### Computed formation energy, bulk modulus and transverse speed of sound for crystals that contain niobium

The following table gives calculated formation energy, bulk modulus and transverse speed of sound for 10 crystals that contain niobium. The calculations used PET-OMAD-S and were carried out in UPET 0.3.1.

```
crystal  structure  formation energy (eV/atom)  bulk modulus (GPa)  transverse speed of sound (km/s)
NbMo          R-3m                        0.29               199.0                             2.132
TiTaNb2       Pmmm                        0.03               140.9                             1.412
TaNbSb2         P1                       -0.13               140.3                             2.514
TaNbSb4       P2/c                       -0.26               104.7                             2.686
Nb6GaSb      P-4m2                       -0.27               156.8                             2.708
TaNbTe8       P422                       -0.30                35.3                             1.848
Nb6AlP        Pm-3                       -0.33               154.8                             2.883
TaNbC         P3m1                       -0.60               209.9                             2.808
TaNbP2        Pmm2                       -1.07               189.5                             3.434
Ta2NbN3       Imm2                       -1.36               310.2                             3.914
```

Of the crystals listed, NbMo has the highest formation energy (0.29 eV/atom) and Ta2NbN3 has the lowest formation energy (-1.36 eV/atom). In most rows, a higher transverse speed of sound is paired with a lower formation energy. Treat this as a tendency, not a rule. TaNbSb2 and TaNbTe8 go against this tendency. The transverse speed of sound of TaNbSb2 (2.514 km/s) is higher than that of TaNbTe8 (1.848 km/s), yet its formation energy (-0.13 eV/atom) is higher than the formation energy of TaNbTe8 (-0.30 eV/atom). The 7 crystals that contain tantalum have a mean formation energy of -0.53 eV/atom. The others average -0.10 eV/atom.